## Formation energy and net spin moment per atom of crystals that contain lithium

The table below lists the formation energy and net spin moment per atom of 6 crystals that contain lithium. All values were calculated with r2SCAN in VASP.

| crystal | structure | formation energy (eV/atom) | net moment per atom (μB) |
|---|---|---|---|
| LiCu2F4 | spinel | -1.976 | 0.14 |
| Li7Mn4CoO12 | C2 | -2.175 | 0.58 |
| Li4VCO6 | C2 | -2.218 | 0.08 |
| LiCoF4 | P2_1/c | -2.539 | 0.67 |
| Li2MnSnS4 | Pc | -1.105 | 0.62 |
| Li3PdOs3O8 | R-3m | -1.042 | 0.20 |

Among these crystals, the formation energy is highest for Li3PdOs3O8, where it reaches -1.042 eV/atom. It is lowest for LiCoF4, at -2.539 eV/atom. In this table, the net spin moment per atom and the formation energy do not seem to be related in any clear way.